**Band gap and electron affinity of films that contain lithium**

This entry collects band gap and electron affinity of 7 films that contain lithium. We calculated everything with HSE06, using Quantum ESPRESSO. Before these calculations, all structures had been relaxed with PBEsol.

| crystal | crystal structure | film | band gap (eV) | electron affinity (eV) |
|---|---|---|---|---|
| Li2Cu4S3(001) | – | 8 Å, Li at the surface | 1.59 | 2.17 |
| LiAg2BrCl2(11-20) | P3m1 | 7.7 Å | 3.44 | 3.67 |
| LiC(010) | Immm | 12.0 Å | 4.00 | 3.15 |
| Li2IBr(11-20) | – | 8 Å, I at the surface | 5.68 | 1.96 |
| Li2BrF(11-20) | – | 8 Å, F at the surface | 5.93 | 1.18 |
| LiBr(10-10) | wurtzite | 14.3 Å | 6.02 | 1.85 |
| Li2BrCl(11-20) | – | 8 Å, Cl at the surface | 6.43 | 1.60 |

The electron affinity of LiAg2BrCl2(11-20) is largest in the table at 3.67 eV, while that of Li2BrF(11-20) is smallest at 1.18 eV. Roughly speaking, band gap runs against electron affinity: a larger electron affinity mostly goes with a smaller band gap. Not every pair follows it. For LiAg2BrCl2(11-20) the electron affinity is 3.67 eV and for Li2Cu4S3(001) it is 2.17 eV, but the band gap of LiAg2BrCl2(11-20) (3.44 eV) is larger than that of Li2Cu4S3(001) (1.59 eV).